Summary of densities of states near the Fermi level for crystals of space group I-4m2 that contain germanium

Using CP2K with PBE, we calculated the densities of states near the Fermi level of 16 crystals of space group I-4m2 that contain germanium. The table summarizes the values. The calculations were performed on crystal structures previously relaxed with PBEsol. The mean atomic mass is taken from the formula of each crystal and was not calculated.

```
crystal     mean atomic mass (u)  DOS within 0.2 eV of the Fermi level (states/eV per atom)
Si3GeC2                    30.15                                                       0.18
InGeSbSe4                  89.30                                                       0.22
Ga2GeS4                    48.62                                                       0.22
ScInGeSe4                  78.33                                                       0.23
In2GeTe2S2                 88.80                                                       0.25
ZrSi4Ge5                   56.67                                                       0.27
ScGaGeSe4                  71.88                                                       0.29
GeAs2Te2S2                 77.40                                                       0.33
SiGe                       50.36                                                       0.36
Zr2Ge2SnC                  76.40                                                       0.42
TaSi4Ge5                   65.64                                                       0.44
GePb                      139.91                                                       0.48
InGe                       93.72                                                       0.48
GeP2Te4                    92.14                                                       0.49
Ga2GeTe4                  103.21                                                       0.57
V2GeTe4                    97.84                                                       0.58
```

Of the crystals in the table, V2GeTe4 has the highest density of states near the Fermi level, at 0.58 states/eV per atom, and Si3GeC2 has the lowest, at 0.18 states/eV per atom. The mean atomic mass and the density of states near the Fermi level mostly move in the same direction. A crystal with a higher mean atomic mass usually also has a higher density of states near the Fermi level. Comparing InGeSbSe4 with SiGe shows an exception. The mean atomic mass of InGeSbSe4 is higher (89.30 u against 50.36 u), while its density of states near the Fermi level is lower (0.22 states/eV per atom against 0.36 states/eV per atom). Splitting the table by whether the crystals contain selenium gives 3 crystals with a mean density of states near the Fermi level of 0.25 states/eV per atom, and a mean of 0.39 states/eV per atom for the rest.